## Sheets that contain sulfur: layer spacing and ionisation energy

We calculated the layer spacing and ionisation energy of 10 sheets that contain sulfur. The method was LDA. The program was GPAW 26.7.0. The results are collected in the table below.

```
crystal,form,layer spacing (Å),ionisation energy (eV)
Ge2Sb2S5,2 layers,15.1008,5.343
PtS2,4 layers,4.5593,5.346
WS2,2 layers,6.0737,5.501
MoS2,3 layers,5.9902,5.512
Al2SeS,4 layers,7.9122,5.773
HfSeS,4 layers,5.8092,5.796
GaS,3 layers,7.6403,5.952
HfS2,3 layers,5.6805,6.360
ZrS2,"turned 180°, S over S",6.1857,6.468
SnS2,"turned 180°, S over a deeper S",5.7115,6.812
```

Which crystal has the largest layer spacing? The answer is Ge2Sb2S5, with 15.1008 Å. The smallest layer spacing is found for PtS2, with 4.5593 Å. Does the layer spacing depend on the ionisation energy here? The table gives no clear sign of it. Ge2Sb2S5 and PtS2 make an instructive pair. The ionisation energy is 5.343 eV for Ge2Sb2S5 and 5.346 eV for PtS2. The layer spacing, however, is 15.1008 Å for Ge2Sb2S5 and 4.5593 Å for PtS2.